Single layers: minimum direct gap, ionisation energy and electron affinity

Listed below are 14 single layers with their minimum direct gap, ionisation energy and electron affinity, all calculated in VASP with HSE06. Structural relaxation preceded these calculations and used rev-vdW-DF2.

```
crystal	minimum direct gap (eV)	ionisation energy (eV)	electron affinity (eV)
B3P2N	1.53	4.70	3.2
BSb	0.60	4.74	4.1
In2SbCl	1.71	5.00	3.5
La2GeI2	0.81	5.09	4.4
BAs	1.19	5.21	4.0
BP	1.38	5.42	4.0
Sb2Te2Se	1.16	5.42	4.5
SnO	3.72	6.00	2.6
WS2	2.36	6.07	3.7
Ti2Tl2AsPSe10	1.83	6.16	4.4
ScHO2	5.27	6.20	0.9
BN	6.12	6.64	1.0
TiS2	2.12	7.41	5.7
NiO2	3.19	9.82	6.8
```

As a rule, the minimum direct gap is larger where the ionisation energy is higher, with some exceptions. Compared with In2SbCl, Sb2Te2Se has the higher ionisation energy (5.42 eV against 5.00 eV) and still the smaller minimum direct gap (1.16 eV against 1.71 eV). A further exception: La2GeI2 has a higher ionisation energy than B3P2N (5.09 eV against 4.70 eV), while the minimum direct gap of La2GeI2 (0.81 eV) is smaller than that of B3P2N (1.53 eV). At 6.12 eV, the minimum direct gap of BN is the largest in the table. That of BSb, at 0.60 eV, is the smallest. A mean minimum direct gap of 4.06 eV holds for the 3 crystals that contain oxygen, and one of 1.89 eV for the others. With almost equal ionisation energy, 6.16 eV for Ti2Tl2AsPSe10 and 6.20 eV for ScHO2, the two differ clearly in minimum direct gap: 1.83 eV against 5.27 eV.